### Crystals of two elements: densities

This entry gives densities for 13 crystals of two elements. The values come from LDA calculations in SIESTA. Mean atomic mass does not depend on the calculations. The formula fixes it.

```
crystal,structure,mean atomic mass (u),density (g/cm³)
Pt2Si,I4/mmm,139,15.33
HfW2,cubic Laves,182,17.27
Ru2N,R-3m,72,11.22
FeS,P4/nmm,44,4.87
NbO2,I4_1/amd,42,6.07
WO3,Pbca,58,7.38
V2N,P-31m,39,6.39
MoP,Pnma,63,7.51
CuW,P4/nmm,124,15.26
GaCo,CsCl type,64,9.54
Hf3N4,I-43d,84,9.50
Al4Rh,R-3m,42,4.68
Li2O,Pn-3m,10,1.41
```

The density of HfW2 is 17.27 g/cm³, the highest here. The density of Li2O is 1.41 g/cm³, the lowest here. Density and mean atomic mass tend to rise together. Where the density is higher, the mean atomic mass is mostly higher.

V2N goes against this: its density is higher than that of FeS (6.39 g/cm³ against 4.87 g/cm³), yet its mean atomic mass is lower (39 u against 44 u). Density is mean atomic mass over volume per atom. FeS has the heavier atoms, but its volume per atom of 14.99 Å³ exceeds the 10.03 Å³ of V2N by enough to make it less dense. Mean density: 13.30 g/cm³ for the 3 crystals that contain tungsten, 7.65 g/cm³ for the rest.